Using VASP with RPBE, we computed the band gap, electron affinity and ionisation energy of 7 films with (010) faces. The table gives the values. Before these calculations, all structures had already been relaxed with PBEsol.

```
crystal        crystal structure    film  band gap (eV)  electron affinity (eV)  ionisation energy (eV)
CaH2(010)                   Pnma   5.3 Å           3.05                    1.20                     4.2
Rb2S(010)                   Pnma  10.1 Å           1.47                    1.30                     2.8
HfO2(010)                 P2_1/c   7.8 Å           1.74                    1.81                     3.6
ScAlGaN3(010)               Imm2   8.7 Å           1.98                    2.31                     4.3
Pb6SeS5(010)                C2/m  12.6 Å           1.08                    3.26                     4.3
Ge2SeS(010)                   Cm   9.6 Å           0.60                    3.92                     4.5
PtI2(010)                 P2_1/c  17.0 Å           0.53                    4.85                     5.4
```

Of the crystals in the table, CaH2(010) had the largest band gap (3.05 eV) and PtI2(010) the smallest band gap (0.53 eV). There was a general trend in the table for the electron affinity to be smaller when the band gap was larger. An exception to this was found in ScAlGaN3(010) compared with Rb2S(010): 1.98 eV against 1.47 eV for the band gap, which is larger for ScAlGaN3(010), but 2.31 eV against 1.30 eV for the electron affinity, which is larger for ScAlGaN3(010). Taking only the 3 crystals that contain sulfur gave a mean band gap of 1.05 eV. The other crystals averaged 1.82 eV.